## Nitrogen vacancies in crystals that contain nitrogen: outward shift of the neighbours, defect formation energy and maximum shift of a host atom

Listed below are 14 nitrogen vacancies in crystals that contain nitrogen. For each, the outward shift of the neighbours, defect formation energy and maximum shift of a host atom were obtained by calculation with PBE in the unnamed plane-wave code.

| crystal | crystal structure | defect | mean outward shift of neighbours (Å) | defect formation energy (eV) | max. shift of a host atom (Å) |
|---|---|---|---|---|---|
| InAlN2 | P3m1 | N vacancy (next to 3 Al and 1 In), +1.5% biaxial strain in the (0001) plane, cell of 35 atoms | 0.12 | 3.259 | 0.362 |
| Sc7InN8 | C2/m | N vacancy (site 3 of 3), cell of 31 atoms | 0.05 | 2.524 | 0.255 |
| Sc2Al2InN5 | Cm | N vacancy (next to 2 Al, 2 In and 2 Sc), cell of 29 atoms | 0.03 | 2.652 | 0.210 |
| Y2Sc3InN6 | Pm | N vacancy (site 6 of 6), cell of 35 atoms | 0.02 | 2.877 | 0.179 |
| ScAl3N4 | Pm-3m | N vacancy (next to 4 Al and 2 Sc), cell of 31 atoms | 0.02 | 4.015 | 0.169 |
| Si5GeN8 | Pm | N vacancy (site 7 of 8), cell of 41 atoms | -0.06 | 5.404 | 0.165 |
| Ge5SnN8 | Pm | N vacancy (site 5 of 8), cell of 27 atoms | -0.12 | 0.859 | 0.158 |
| GaAlN2 | Cm | N vacancy (site 1 of 4), −3.6% biaxial strain in the (100) plane, cell of 31 atoms | -0.06 | 4.184 | 0.149 |
| In2CN | R-3m | N vacancy, cell of 27 atoms | 0.14 | -0.787 | 0.138 |
| Sc3AlN4 | I4/mmm | N vacancy (next to 1 Al and 5 Sc), cell of 31 atoms | 0.06 | 3.436 | 0.108 |
| Ge3N4 | P31c | N vacancy (site 2 of 4), cell of 27 atoms | -0.08 | 2.514 | 0.088 |
| AlN | – | N vacancy, sheet, cell of 31 atoms | -0.05 | 3.127 | 0.055 |
| GaN | zinc blende | N vacancy, cell of 31 atoms | -0.03 | 2.641 | 0.033 |
| Ta2Nb3N5 | P-6m2 | N vacancy (site 3 of 3), cell of 39 atoms | 0.01 | 4.348 | 0.022 |

The highest defect formation energy in the table belongs to the N vacancy in Si5GeN8, with 5.404 eV, and the lowest to the N vacancy in In2CN, with -0.787 eV. Within this table, the defect formation energy and the outward shift of the neighbours show no clear relation. With almost equal defect formation energy, at 2.524 eV for the N vacancy in Sc7InN8 and 2.514 eV for the N vacancy in Ge3N4, the two crystals differ distinctly in outward shift of the neighbours, at 0.05 Å and -0.08 Å respectively.